## Point defects in crystals that contain tantalum: change in volume per atom, maximum gap near the Fermi level and distance to the site's neighbours

Calculations with r2SCAN in the unnamed code give the change in volume per atom, maximum gap near the Fermi level and distance to the site's neighbours of the 11 point defects in crystals that contain tantalum listed in the table below.

| crystal | crystal structure | defect | change in volume (%) | max. gap near the Fermi level (eV) | mean distance to neighbours (Å) |
|---|---|---|---|---|---|
| TaAlO4 | Pbcn | W-doped, cell of 48 atoms | -0.16 | 2.69 | 1.9859 |
| KLiTaNbO6 | R3 | Ba-doped, cell of 40 atoms | 1.38 | 2.74 | 2.8118 |
| K3TaO8 | I-42m | Cs-doped, cell of 24 atoms | 4.66 | 3.94 | 2.8918 |
| TaNbO5 | Pm | Cl-doped, cell of 28 atoms | 0.93 | 2.38 | 2.4319 |
| Ta2O5 | Cmmm | 12.5% Sn | 1.09 | 2.89 | 2.0475 |
| LiTaO3 | R3c | Au-doped, cell of 70 atoms | -0.32 | 2.20 | 1.9982 |
| CaTa4O11 | P6_322 | Se-doped, cell of 32 atoms | 2.31 | 2.38 | 2.5876 |
| TaInO4 | P2/c | 12.5% H | 2.12 | 3.51 | 2.0991 |
| YTaO4 | P2/c | Mo-doped, cell of 24 atoms | -0.39 | 2.30 | 2.0139 |
| KTaO3 | cubic perovskite | 4.17% N | 0.61 | 1.59 | 2.0236 |
| Ta3N5 | Cmcm | 8.33% Sn | 1.03 | 1.83 | 2.1607 |

Of all the crystals in the table, Cs-doped K3TaO8 has the largest maximum gap near the Fermi level, 3.94 eV, and KTaO3 with 4.17% N the smallest, 1.59 eV. As a broad tendency, the crystals with the larger maximum gap near the Fermi level are also those with the larger change in volume per atom, but the tendency admits exceptions. One departure from the rule is found in W-doped TaAlO4, whose maximum gap near the Fermi level of 2.69 eV is larger than the 1.83 eV of Ta3N5 with 8.33% Sn, while its change in volume per atom of -0.16 % is smaller than the 1.03 % of Ta3N5 with 8.33% Sn.